Collected here are the substitution energy, density of states near the Fermi level and distance to the site's neighbours of 7 lead-doped crystals. None of the values is taken from experiment, since each was obtained in an r2SCAN+rVV10 calculation with the unnamed plane-wave code.

```
crystal  crystal structure                      defect  substitution energy (eV)  DOS within 0.4 eV of the Fermi level (states/eV per atom)  mean distance to neighbours (Å)
In4Te3                R-3m  Pb-doped, cell of 28 atoms                    −0.145                                                       0.38                             3.20
CoSn2               I4/mcm  Pb-doped, cell of 24 atoms                     0.595                                                       0.49                             3.16
Ta2Si               I4/mcm  Pb-doped, cell of 24 atoms                     3.878                                                       0.53                             3.06
CaAl2          cubic Laves  Pb-doped, cell of 48 atoms                     0.223                                                       0.45                             2.95
Ti5Ga4            P6_3/mcm  Pb-doped, cell of 36 atoms                     0.699                                                       0.92                             2.92
AlRu             CsCl type  Pb-doped, cell of 32 atoms                     2.149                                                       0.58                             2.78
NaTiO2                 R3m  Pb-doped, cell of 28 atoms                     5.706                                                       0.33                             2.41
```

The distance to the site's neighbours spans a range from 2.41 Å for Pb-doped NaTiO2 up to 3.20 Å for Pb-doped In4Te3. On the whole, the substitution energy is lower where the distance to the site's neighbours is larger, even if not every pair of crystals follows this pattern. Not all crystals follow the trend, as Pb-doped Ta2Si and Pb-doped Ti5Ga4 show. The distance to the site's neighbours is larger for Pb-doped Ta2Si (3.06 Å versus 2.92 Å), but the substitution energy of Pb-doped Ta2Si, 3.878 eV, is higher than that of Pb-doped Ti5Ga4, 0.699 eV.

The defects carry no charge, and their energies assume that atoms are exchanged with the pure elements.